Below are the minimum direct gap, volume per atom and density of 9 crystals of two elements. They were calculated with WC. The program was SIESTA. Mean atomic mass comes directly from the formula. The calculations do not produce it.

```
crystal	structure	mean atomic mass (u)	minimum direct gap (eV)	volume per atom (Å³)	density (g/cm³)
Na3Sb	P6_3/mmc	47.7	0.5	29.341	2.70
TiO2	P6_3/mmc	26.6	3.3	24.242	1.82
BaS3	P-42_1m	58.4	1.3	23.928	4.05
Cu2Se	Pn-3m	68.7	1.6	23.515	4.85
SnC	P6_3mc	65.4	0.9	16.361	6.63
Ta2O5	C2/c	63.1	3.3	11.838	8.85
SbF3	Fm-3m	44.7	3.4	11.121	6.67
CO2	P6_322	14.7	5.9	8.820	2.76
CO2	P4_12_12	14.7	6.5	7.545	3.23
```

Crystals with a larger minimum direct gap mostly have a smaller volume per atom. Compare TiO2 with SnC. The minimum direct gap is larger for TiO2 (3.3 eV against 0.9 eV). The volume per atom is larger for TiO2 (24.242 Å³ against 16.361 Å³). This runs against the tendency.

The volume per atom ranges from 7.545 Å³ for CO2 (P4_12_12) to 29.341 Å³ for Na3Sb. Consider the 3 crystals that contain carbon. Their volume per atom has a mean of 10.909 Å³. The other crystals have a mean volume per atom of 20.664 Å³.